# Calculated transverse speed of sound and Poisson's ratio for crystals that contain cobalt

Each row of the table is one of 8 crystals that contain cobalt, and the columns give the transverse speed of sound and Poisson's ratio. These numbers were not measured but calculated, with MACE-MPA-0 in MACE 0.3.16.

| crystal | structure | transverse speed of sound (km/s) | Poisson's ratio |
|---|---|---|---|
| Co3Ru | Cu3Au type | 3.4 | 0.2706 |
| CoNi2Ru | Cmmm | 3.4 | 0.2927 |
| Co3Cu | C2/m | 3.1 | 0.2931 |
| Ta2Co11NiMo2 | Amm2 | 3.1 | 0.3013 |
| FeCoPt | C2/m | 2.4 | 0.3342 |
| Al5CoPd3 | Imm2 | 2.7 | 0.3406 |
| HfTiCo4Ge4 | Cmmm | 2.7 | 0.3437 |
| CoPd2Si6 | Immm | 1.9 | 0.4364 |

Comparing any two crystals in the table, the one with the higher Poisson's ratio will usually have the lower transverse speed of sound. This is a general pattern rather than a rule without exceptions. HfTiCo4Ge4 does not follow this pattern. Its Poisson's ratio of 0.3437 is higher than the 0.3342 of FeCoPt, yet its transverse speed of sound, 2.7 km/s, is higher than that of FeCoPt (2.4 km/s).